### Computed band gaps for crystals of space group I-4m2

For 7 crystals of space group I-4m2 we calculated the band gaps with optB88-vdW, using VASP. The results are collected in the table below. The geometries were taken from earlier relaxations performed with PBE. Mean atomic masses were computed from the chemical formulae and do not depend on the calculations.

| crystal | band gap (eV) | mean atomic mass (u) |
|---|---|---|
| Al3AsP2 | 1.6 | 36 |
| NaAlH4 | 2.4 | 9 |
| AlTlH4 | 2.4 | 39 |
| HfTiGe2O8 | 2.7 | 42 |
| KAlH4 | 3.8 | 12 |
| RbAlH4 | 4.2 | 19 |
| CsAlH4 | 4.6 | 27 |

At 4.6 eV, the band gap of CsAlH4 is the largest in the set. The smallest value, 1.6 eV, belongs to Al3AsP2. Within this set, the mean atomic mass does not vary with the band gap in any systematic way. The band gap grows with each step down the group in the series NaAlH4 2.4 eV, KAlH4 3.8 eV, RbAlH4 4.2 eV, CsAlH4 4.6 eV, in which all other elements are kept the same.